### Mean nearest-neighbour distance and layer spacing for a set of sheets that contain bromine

For 10 sheets that contain bromine, mean nearest-neighbour distance and layer spacing were calculated with MACE-MPA-0+D3(BJ) using MACE 0.3.16. The results are given below.

| crystal | form | mean nearest-neighbour distance (Å) | layer spacing (Å) |
|---|---|---|---|
| Sb4AsTe4Br | 2 layers | 2.912 | 9.8593 |
| LuScBr2O2 | 2 layers | 2.424 | 8.3582 |
| Bi4BrCl3O4 | 2 layers | 2.579 | 7.4241 |
| Mg4I5Br3 | 2 layers | 2.789 | 6.7609 |
| NiBrCl | turned 180°, Cl over Br | 2.445 | 6.4763 |
| BiBr3 | 2 layers | 2.888 | 6.4370 |
| ScVAs2Br2 | 2 layers | 2.530 | 6.3194 |
| ScAgBr4 | 2 layers | 2.685 | 6.2528 |
| CdBr2 | 5 layers | 2.799 | 6.2059 |
| NiBr2 | 2 layers | 2.531 | 6.1876 |

The mean nearest-neighbour distance ranges from 2.424 Å for LuScBr2O2 to 2.912 Å for Sb4AsTe4Br. Mean nearest-neighbour distance and layer spacing show no consistent connection in these data.